This table holds the calculated density and lattice parameter a of 6 crystals with the zinc-blende structure. The calculations were done in VASP at the vdW-DF2 level. The column with the mean atomic mass needs no calculation, since the formula alone determines it.

```
crystal  density (g/cm³)  mean atomic mass (u)  a (Å)
BN                   3.4                 12.41  3.656
SiC                  3.1                 20.05  4.425
BAs                  4.8                 42.87  4.905
GaF                  3.1                 44.36  5.754
GaP                  3.8                 50.35  5.628
BeTe                 4.7                 68.31  5.777
```

- In most cases, the crystal with the larger lattice parameter a also has the higher mean atomic mass.
- An exception: GaF has a lattice parameter a of 5.754 Å and GaP one of 5.628 Å, so the lattice parameter a of GaF is larger. Even so, the mean atomic mass of GaF (44.36 u) is lower than that of GaP (50.35 u).
- Compare GaF and BeTe: with a lattice parameter a of 5.754 Å and 5.777 Å, they are very close, yet the mean atomic mass is 44.36 u for one and 68.31 u for the other.